### Table of surface energy and mean nearest-neighbour distance for films with (0001) faces

This memo covers 11 films with (0001) faces. For each one the table gives the surface energy and mean nearest-neighbour distance, calculated with PET-MAD-S 1.6+D3(BJ) in UPET 0.3.1.

```
crystal,crystal structure,film,surface energy (J/m²),mean nearest-neighbour distance (Å)
MoSn2(0001),P6_222,7.4 Å,1.5,2.837
In2S3(0001),R-3c,11.6 Å,0.3,2.553
WSi2(0001),P6_222,6.6 Å,2.4,2.547
LuF3(0001),P-3c1,10.3 Å,0.8,2.234
Sc2O3(0001),P-3m1,5.5 Å,0.9,2.113
Ga2O3(0001),R-3c,9.0 Å,1.5,1.869
AlGaO3(0001),R-3,17.7 Å,1.5,1.859
Al2O3(0001),R-3c,8.7 Å,2.1,1.788
Ge3N4(0001),P6_3/m,7.8 Å,2.5,1.787
B6P(0001),R-3m,7.9 Å,3.4,1.722
Si3N4(0001),P6_3/m,7.3 Å,3.2,1.670
```

I find the largest mean nearest-neighbour distance for MoSn2(0001), 2.837 Å, and the smallest mean nearest-neighbour distance for Si3N4(0001), 1.670 Å. Surface energy and mean nearest-neighbour distance broadly move in opposite directions. Most crystals with a higher surface energy have a smaller mean nearest-neighbour distance. Not every crystal fits. Compared with LuF3(0001), MoSn2(0001) has a higher surface energy (1.5 J/m² versus 0.8 J/m²) but a larger mean nearest-neighbour distance (2.837 Å versus 2.234 Å).